Heat capacity at 300 K, bulk modulus and entropy at 298 K of crystals of space group P-4m2 that contain phosphorus

The table lists the heat capacity at 300 K, bulk modulus and entropy at 298 K of 14 crystals of space group P-4m2 that contain phosphorus, calculated with PET-OMAD-S in UPET 0.3.1.

| crystal | isobaric heat capacity at 300 K (J/(K·mol of atoms)) | bulk modulus (GPa) | entropy at 298 K (J/(K·mol of atoms)) |
|---|---|---|---|
| B2PN | 13.3 | 223 | 8.00 |
| B2SbP | 17.2 | 130 | 16.09 |
| AlBP2 | 18.7 | 111 | 16.63 |
| Al2PN | 18.9 | 123 | 16.56 |
| Ga2PN | 20.6 | 114 | 22.28 |
| GaAlP2 | 21.4 | 81 | 24.43 |
| Al2AsP | 21.5 | 76 | 24.94 |
| In2PN | 21.5 | 91 | 27.93 |
| AlIn3P4 | 22.3 | 70 | 29.62 |
| Ga4AsP3 | 22.4 | 74 | 28.64 |
| GaIn3P4 | 22.6 | 69 | 31.12 |
| Ga2AsP | 22.7 | 71 | 30.40 |
| In4AsP3 | 23.0 | 62 | 33.86 |
| Ga2SbP | 23.1 | 61 | 32.88 |

The heat capacity at 300 K is highest for Ga2SbP, at 23.1 J/(K·mol of atoms), and lowest for B2PN, at 13.3 J/(K·mol of atoms). Crystals with a higher heat capacity at 300 K mostly have a higher entropy at 298 K as well. Al2PN and AlBP2 run counter to this tendency. The heat capacity at 300 K of Al2PN (18.9 J/(K·mol of atoms)) exceeds that of AlBP2 (18.7 J/(K·mol of atoms)), whereas the entropy at 298 K of Al2PN (16.56 J/(K·mol of atoms)) is lower than that of AlBP2 (16.63 J/(K·mol of atoms)).